Listed below are 11 crystals of four elements together with their effective hole mass and band gap, as calculated in VASP at the PBE level.

| crystal | structure | hole mass (mₑ) | band gap (eV) |
|---|---|---|---|
| Mg4Cu4AsP3 | P-43m | 0.17 | 0.520 |
| YAlGa2N4 | I-4m2 | 0.23 | 0.311 |
| Mg2Pb3SeS4 | R3m | 0.26 | 0.615 |
| ZnPbSeS | Pmm2 | 0.60 | 0.558 |
| Sc3Al2InN6 | P3m1 | 0.64 | 1.708 |
| La2AlBiO6 | P-6m2 | 1.14 | 2.355 |
| La2InBiO6 | P-6m2 | 1.16 | 1.339 |
| Zr2TiGeO8 | P-4m2 | 1.24 | 1.222 |
| Y3SiBrN4 | P-43m | 1.28 | 1.950 |
| Li4AlGa3O8 | P-3m1 | 1.40 | 2.835 |
| Al4BiAs3O12 | R3m | 1.47 | 3.402 |

The band gap ranges from 0.311 eV for YAlGa2N4 up to 3.402 eV for Al4BiAs3O12. As a general trend, a crystal with a larger band gap tends to have a larger effective hole mass too. The trend does not hold for Sc3Al2InN6 and Zr2TiGeO8. Although the band gap of Sc3Al2InN6 is larger (1.708 eV against 1.222 eV), its effective hole mass of 0.64 mₑ is smaller than the 1.24 mₑ of Zr2TiGeO8. The 5 crystals that contain oxygen have a mean band gap of 2.231 eV, the others a mean of 0.944 eV. With PBE, calculated band gaps tend to fall below the measured values.